# Data on point defects in crystals that contain antimony: maximum shift of a host atom and maximum atomic spin moment

Each of the 12 point defects in crystals that contain antimony below appears with its maximum shift of a host atom and maximum atomic spin moment, computed with PBE in VASP.

```
crystal      crystal structure                                                defect  max. shift of a host atom (Å)  max. spin moment of an atom (μB)
AlBSbAs                    R3m                      H interstitial, cell of 29 atoms                           0.65                             0.223
Rb4FeSbCl12             P4/mmm                     Sb interstitial, cell of 37 atoms                           0.77                             3.778
AlNi2SbO6                   R3            Ni vacancy (site 1 of 2), cell of 39 atoms                           0.14                             1.485
AlInSbAs                   R3m                   Al-on-Sb antisite, cell of 28 atoms                           0.18                             0.000
KSbP2S7                     C2      Sb-on-S antisite (site 1 of 4), cell of 33 atoms                           0.45                             0.300
GaInSbAs                   R3m                          In vacancy, cell of 27 atoms                           0.29                             0.211
SnBiSbTe4                    –                   Sn vacancy, sheet, cell of 27 atoms                           0.39                             0.073
CsSb2S4                    P-1                          Cs vacancy, cell of 27 atoms                           0.67                             0.271
TiPbSb2                    R3m                   Ti-on-Pb antisite, cell of 28 atoms                           0.41                             0.585
Al2SbAs                   P3m1  Al vacancy (next to 3 As and 1 Sb), cell of 35 atoms                           0.43                             0.051
VSbC2                      R3m                    V-on-Sb antisite, cell of 28 atoms                           0.24                             0.534
In2SbAs                  P-4m2                     As interstitial, cell of 33 atoms                           1.29                             0.131
```

The maximum shift of a host atom and the maximum atomic spin moment show no clear relation in this table. For maximum atomic spin moment, the extremes are the Sb interstitial in Rb4FeSbCl12 with 3.778 μB and the Al-on-Sb antisite in AlInSbAs with 0.000 μB.